### Table of effective electron mass, band gap and mean nearest-neighbour distance for crystals that contain indium

The table lists the effective electron mass, band gap and mean nearest-neighbour distance of 20 crystals that contain indium, calculated with PW91 in SIESTA 5.4.2.

```
crystal,electron mass (mₑ),band gap (eV),mean nearest-neighbour distance (Å)
GaInCu2O4 (P2/m),0.42,0.332,1.92
AlInAs2 (R3m),0.03,0.335,2.54
Sc3In2N5 (I4/mmm),0.27,0.397,2.25
Sr6AlInN6 (P-6),0.19,0.473,2.26
ZnIn4CdSe8 (C2),0.11,0.800,2.59
AlInCu2O4 (P2/m),0.50,0.876,1.91
ZnIn2Se4 (Aem2),0.11,0.876,2.56
Al2In2AsP3 (Cm),0.10,1.020,2.47
Al4In2As5P (Cm),0.09,1.109,2.49
Y2AlInN4 (P3m1),0.17,1.112,2.11
Al2GaInAsP3 (Cm),0.11,1.133,2.44
GaInO3 (R3c),0.15,1.244,2.01
ScIn3O6 (Cm),0.23,1.377,2.10
Y2Al3In3N8 (R-3m),0.38,1.401,2.24
AlGaIn2O6 (P-6m2),0.21,1.451,1.99
AlInO3 (C2/m),0.23,1.737,1.95
ScAlIn2O6 (R3),0.31,2.268,2.01
Mg2Ga3InO8 (R-3m),0.26,2.384,2.04
Sc2AlInO6 (R3),0.46,3.260,2.00
ScInSi2O7 (C2),0.54,3.369,1.73
```

The largest effective electron mass belongs to ScInSi2O7 (0.54 mₑ). The smallest belongs to AlInAs2 (0.03 mₑ). As a tendency, the effective electron mass is smaller for the crystals with a larger mean nearest-neighbour distance. The tendency fails for Y2Al3In3N8 and AlGaIn2O6. Although Y2Al3In3N8 has the larger mean nearest-neighbour distance, 2.24 Å against 1.99 Å, its effective electron mass of 0.38 mₑ is larger than the 0.21 mₑ of AlGaIn2O6. For GaInO3 and Sc2AlInO6, the mean nearest-neighbour distance is 2.01 Å and 2.00 Å, nearly the same, whereas the effective electron mass is 0.15 mₑ and 0.46 mₑ.

Whether every crystal listed here can be synthesized is not established by these calculations. Some are known only as hypothetical structures.